This table holds calculated densities of states near the Fermi level for 12 crystals of space group P6_3/mmc. I ran the calculations in SIESTA 5.4.2 at the LDA level. For the structures I relied on a prior relaxation with PBEsol. The mean atomic mass in the table is not a calculated result. It follows from the formula.

| crystal | DOS within 0.2 eV of the Fermi level (states/eV per atom) | mean atomic mass (u) |
|---|---|---|
| InAuPd | 0.3 | 139.40 |
| MoN | 0.4 | 54.98 |
| Ti2VC2 | 0.5 | 34.14 |
| TaW2C2 | 0.5 | 114.53 |
| CrN | 0.7 | 33.00 |
| BaNiSe3 | 0.7 | 86.59 |
| Fe3Re | 1.0 | 88.44 |
| YTi2N | 1.1 | 49.66 |
| Mn3Ir | 1.1 | 89.26 |
| ScTi2N | 1.1 | 38.67 |
| Sc2In | 1.4 | 68.24 |
| CoNi3 | 1.6 | 58.75 |

Knowing the mean atomic mass of a crystal in this table tells little about its density of states near the Fermi level.